Each row below is one of 13 crystals of four elements, with its longitudinal speed of sound, Young's modulus and transverse speed of sound as calculated by MACE using MACE-MPA-0.

```json
[
  {"crystal": "SnPbTeS (Pm)", "longitudinal speed of sound (km/s)": 2.51, "Young's modulus (GPa)": 29.17, "transverse speed of sound (km/s)": 1.3},
  {"crystal": "Al2GaIn3Sb6 (P31m)", "longitudinal speed of sound (km/s)": 3.79, "Young's modulus (GPa)": 54.30, "transverse speed of sound (km/s)": 2.0},
  {"crystal": "MgSc4ZnS8 (F-43m)", "longitudinal speed of sound (km/s)": 6.07, "Young's modulus (GPa)": 71.84, "transverse speed of sound (km/s)": 3.0},
  {"crystal": "AlInSO2 (P1)", "longitudinal speed of sound (km/s)": 5.20, "Young's modulus (GPa)": 89.01, "transverse speed of sound (km/s)": 2.9},
  {"crystal": "SrCa3Zn2N4 (Amm2)", "longitudinal speed of sound (km/s)": 5.89, "Young's modulus (GPa)": 104.21, "transverse speed of sound (km/s)": 3.3},
  {"crystal": "Al3Pd2Pt2Ge (P1)", "longitudinal speed of sound (km/s)": 4.57, "Young's modulus (GPa)": 144.22, "transverse speed of sound (km/s)": 2.3},
  {"crystal": "SrSc2NbO6 (Pmc2_1)", "longitudinal speed of sound (km/s)": 6.81, "Young's modulus (GPa)": 157.60, "transverse speed of sound (km/s)": 3.5},
  {"crystal": "Mg2Zn3CdO6 (Pmmm)", "longitudinal speed of sound (km/s)": 6.37, "Young's modulus (GPa)": 166.53, "transverse speed of sound (km/s)": 3.3},
  {"crystal": "SiPbB2O6 (R-3)", "longitudinal speed of sound (km/s)": 6.46, "Young's modulus (GPa)": 170.93, "transverse speed of sound (km/s)": 3.4},
  {"crystal": "ZrHfAl4O10 (Amm2)", "longitudinal speed of sound (km/s)": 7.17, "Young's modulus (GPa)": 180.14, "transverse speed of sound (km/s)": 3.7},
  {"crystal": "CoNiSiGe (P2_1/m)", "longitudinal speed of sound (km/s)": 6.00, "Young's modulus (GPa)": 186.44, "transverse speed of sound (km/s)": 3.2},
  {"crystal": "Zr2HfMoN4 (Cm)", "longitudinal speed of sound (km/s)": 6.81, "Young's modulus (GPa)": 297.62, "transverse speed of sound (km/s)": 3.6},
  {"crystal": "ZrNb2WN4 (Cm)", "longitudinal speed of sound (km/s)": 6.85, "Young's modulus (GPa)": 313.66, "transverse speed of sound (km/s)": 3.5}
]
```

There is a general trend in the table for the Young's modulus to be higher where the transverse speed of sound is higher. An example that goes the other way: the transverse speed of sound of SrSc2NbO6 (3.5 km/s) is higher than that of CoNiSiGe (3.2 km/s), and still SrSc2NbO6 has a lower Young's modulus, 157.60 GPa compared with 186.44 GPa. The Young's modulus spans from 29.17 GPa for SnPbTeS up to 313.66 GPa for ZrNb2WN4.

Calculations of this kind do not show whether all of these crystals can actually be made, and some of them exist only on paper.